### Calculated band gap, layer spacing and energy above the bulk of sheets that contain selenium

The table lists the band gap, layer spacing and energy above the bulk of 13 sheets that contain selenium. All values were calculated with rVV10 in the unnamed plane-wave code.

| crystal | form | band gap (eV) | layer spacing (Å) | energy above the bulk (J/m²) |
|---|---|---|---|---|
| Cd2AsPSe6 | 4 layers | 0.7 | 6.72 | 0.37 |
| Pt4SeS3O4 | 2 layers | 0.0 | 4.53 | 1.07 |
| GeSnSe2 | 3 layers | 0.5 | 5.75 | 0.56 |
| PtSnSe4 | 2 layers | 0.7 | 5.62 | 0.47 |
| Th2SeS5 | 2 layers | 1.4 | 9.36 | 0.33 |
| WSe2 | 4 layers | 1.0 | 6.60 | 0.48 |
| Ga2TeSe | 3 layers | 0.3 | 8.17 | 0.35 |
| PtMoSeS3 | 2 layers | 0.2 | 6.33 | 0.44 |
| TiSeS | 2 layers | 0.0 | 5.97 | 0.44 |
| CdSnSeS | 2 layers | 0.7 | 7.95 | 0.39 |
| Ga4Se3S | 2 layers | 1.2 | 7.96 | 0.31 |
| PtSe2 | 2 layers | 0.3 | 5.31 | 0.54 |
| ReMoSeS3 | 2 layers | 0.0 | 6.32 | 0.51 |

Th2SeS5 has the largest layer spacing in the table, 9.36 Å. Pt4SeS3O4 has the smallest, 4.53 Å. The energy above the bulk and the layer spacing tend to move in opposite directions. A higher energy above the bulk usually goes with a smaller layer spacing. An exception is WSe2. Its energy above the bulk of 0.48 J/m² is higher than the 0.44 J/m² of TiSeS. Its layer spacing of 6.60 Å is larger than the 5.97 Å of TiSeS. The 4 crystals that contain platinum have a mean layer spacing of 5.45 Å. The others have a mean of 7.20 Å.